Results for crystals of space group P3m1: density, Debye temperature and estimated Vickers hardness

Below are 16 crystals of space group P3m1. Their density, Debye temperature and estimated Vickers hardness come from calculations with GFN1-xTB, run in tblite. Calculations of this kind do not show whether all of these crystals can be made. Some of them exist only on paper.

```
crystal     density (g/cm³)  elastic Debye temperature (K)  estimated Vickers hardness (GPa)
SiC7                    3.4                        1668.89                             47.97
AlB5As2P4               3.5                         674.92                             12.93
AlB3AsP3                3.3                         666.41                             11.93
Si7Ge5                  3.4                         394.55                              5.82
Al3AsP2                 2.8                         418.82                              5.21
Al5GaAs3P3              3.3                         374.67                              4.98
Si4GeSn                 3.5                         346.67                              4.78
AlGaIn2P4               3.9                         320.23                              4.53
Ga6SbAs2P3              4.5                         291.78                              4.37
Si5GeSn2                3.8                         309.90                              4.19
AlGa5As6                4.8                         270.31                              4.01
Si5Ge5Sn2               4.2                         288.71                              3.98
AlIn5P6                 4.2                         281.09                              3.95
Ga3InAs4                5.3                         250.61                              3.82
Si6GeSn5                4.4                         236.47                              2.91
SiGe7Sn4                5.2                         196.78                              2.42
```

Ga3InAs4 has the highest density in the table, 5.3 g/cm³. At the other end, Al3AsP2 has the lowest density, 2.8 g/cm³. The density and the Debye temperature tend to move in opposite directions. A crystal with a higher density usually has a lower Debye temperature. AlB5As2P4 and Al5GaAs3P3 go against this tendency. AlB5As2P4 has the higher density of the two (3.5 g/cm³ and 3.3 g/cm³), but its Debye temperature of 674.92 K is higher than that of Al5GaAs3P3, which is 374.67 K.